Point defects in crystals that contain manganese compared by outward shift of the neighbours and maximum shift of a host atom

The table lists the outward shift of the neighbours and maximum shift of a host atom of 10 point defects in crystals that contain manganese, calculated with MEAM in LAMMPS.

| crystal | crystal structure | defect | mean outward shift of neighbours (Å) | max. shift of a host atom (Å) |
|---|---|---|---|---|
| Mn3Co2Ni7 | P2/m | Ni vacancy (site 4 of 5), cell of 23 atoms | 0.0 | 0.060 |
| MnFe2Ni5 | C222 | Ni vacancy (site 1 of 4), cell of 31 atoms | 0.0 | 0.123 |
| MnCo4Ni3 | P-4m2 | Ni vacancy (next to 8 Co, 2 Mn and 2 Ni), cell of 31 atoms | 0.0 | 0.081 |
| MnFeNi | I4mm | Ni-on-Mn antisite, cell of 54 atoms | 0.0 | 0.040 |
| MnCoNi6 | P4/mmm | Co vacancy, cell of 31 atoms | 0.0 | 0.017 |
| MnCo2Ni | Pmm2 | Ni-on-Co antisite (next to 6 Co, 4 Mn and 2 Ni), cell of 32 atoms | 0.0 | 0.010 |
| MnFeCo3Ni3 | R-3m | Fe-on-Co antisite, cell of 32 atoms | 0.0 | 0.017 |
| MnFeCoNi5 | P4/mmm | Ni vacancy (next to 2 Co, 2 Fe, 2 Mn and 6 Ni), cell of 31 atoms | 0.0 | 0.106 |
| MnNi3 | Cu3Au type | Ni-on-Mn antisite, cell of 32 atoms | 0.0 | 0.014 |
| MnFeNi6 | Fm-3m | Ni-on-Fe antisite, cell of 32 atoms | 0.0 | 0.015 |

The maximum shift of a host atom peaks at 0.123 Å for the Ni vacancy in MnFe2Ni5 and bottoms out at 0.010 Å for the Ni-on-Co antisite in MnCo2Ni. The table reveals no clear link between the maximum shift of a host atom and the outward shift of the neighbours.